### Calculated minimum optical phonon frequencies of crystals of space group C2/c

The values in the table are not measured but calculated: minimum optical phonon frequencies for 12 crystals of space group C2/c, obtained with PET-OMAD-S in UPET 0.3.1. The mean atomic mass is not a result of the calculations. It follows directly from the chemical formula.

| crystal | mean atomic mass (u) | min. optical phonon at Γ (cm⁻¹) |
|---|---|---|
| NbAlO4 | 30.65 | 169.4 |
| ScPS2 | 35.01 | −215.2 |
| ScAsS2 | 46.00 | −148.9 |
| Al5Cu6 | 46.93 | 54.1 |
| LaNbO4 | 49.30 | 82.5 |
| SrTe2C2N2 | 56.41 | 39.2 |
| Si5Sn3 | 62.07 | 57.4 |
| NaBiO2 | 65.99 | 70.8 |
| NiAs2 | 69.51 | 21.9 |
| K2Bi4S7 | 87.58 | 24.1 |
| Hf4CN3 | 96.00 | 123.5 |
| AuSb4 | 136.80 | 24.9 |

The minimum optical phonon frequency ranges from −215.2 cm⁻¹ for ScPS2 up to 169.4 cm⁻¹ for NbAlO4. Knowing the minimum optical phonon frequency of a crystal here tells us little about its mean atomic mass. The table reports imaginary phonon frequencies as negative numbers. When such a negative frequency appears, we conclude that the structure, as set up here, is not stable.